Below are the density of states near the Fermi level and mean nearest-neighbour distance of 8 crystals that contain iridium. None of these numbers are measured. They come from BEEF-vdW calculations done in VASP.

| crystal | DOS within 0.2 eV of the Fermi level (states/eV per atom) | mean nearest-neighbour distance (Å) |
|---|---|---|
| TiIr3 (Cu3Au type) | 0.7 | 2.75 |
| Ga4NiIr3 (Im-3m) | 0.6 | 2.64 |
| Ga4CoIr3 (Im-3m) | 0.4 | 2.63 |
| AlGaIr2 (P4/mmm) | 0.4 | 2.63 |
| Ga4FeIr3 (Im-3m) | 0.2 | 2.62 |
| Cu2Ir (CdI2 type) | 0.7 | 2.60 |
| Ti3Ir (Pm-3n) | 1.4 | 2.58 |
| Al4CoIr2 (R-3m) | 0.6 | 2.52 |

Comparing the mean nearest-neighbour distance with the density of states near the Fermi level across the table, no obvious trend shows up. The mean nearest-neighbour distance is largest for TiIr3, with 2.75 Å, and smallest for Al4CoIr2, with 2.52 Å.